The table lists 9 crystals of space group P-6m2 together with their Fermi velocity, density, density of states near the Fermi level and volume per atom, as calculated with LDA in SIESTA.

| crystal | mean Fermi velocity (×10⁵ m/s) | density (g/cm³) | DOS within 0.2 eV of the Fermi level (states/eV per atom) | volume per atom (Å³) |
|---|---|---|---|---|
| Fe2SeS | 2.3 | 7.271 | 1.10 | 12.7 |
| SnSbF | 7.0 | 7.280 | 0.47 | 19.7 |
| Mo2SiC | 4.3 | 7.940 | 0.38 | 12.1 |
| Zr3Hf | 3.1 | 8.717 | 0.99 | 21.5 |
| In2CuAg | 10.1 | 9.289 | 0.32 | 17.9 |
| TaNbC2 | 6.2 | 9.739 | 0.43 | 12.7 |
| NiCu3 | 5.5 | 9.791 | 0.50 | 10.6 |
| NiRh3 | 2.9 | 12.068 | 1.77 | 12.6 |
| HfTaN2 | 5.2 | 15.118 | 0.31 | 10.6 |

Where the density of states near the Fermi level is higher, the Fermi velocity is usually lower. SnSbF and HfTaN2 go against this. The density of states near the Fermi level of SnSbF is higher (0.47 states/eV per atom versus 0.31 states/eV per atom), but its Fermi velocity, 7.0 ×10⁵ m/s, is higher than the 5.2 ×10⁵ m/s of HfTaN2. Likewise, NiCu3 has a higher density of states near the Fermi level than Mo2SiC (0.50 states/eV per atom and 0.38 states/eV per atom), while its Fermi velocity is higher, with 5.5 ×10⁵ m/s for NiCu3 and 4.3 ×10⁵ m/s for Mo2SiC. Of the crystals in the table, NiRh3 has the highest density of states near the Fermi level, at 1.77 states/eV per atom, and HfTaN2 the lowest, at 0.31 states/eV per atom.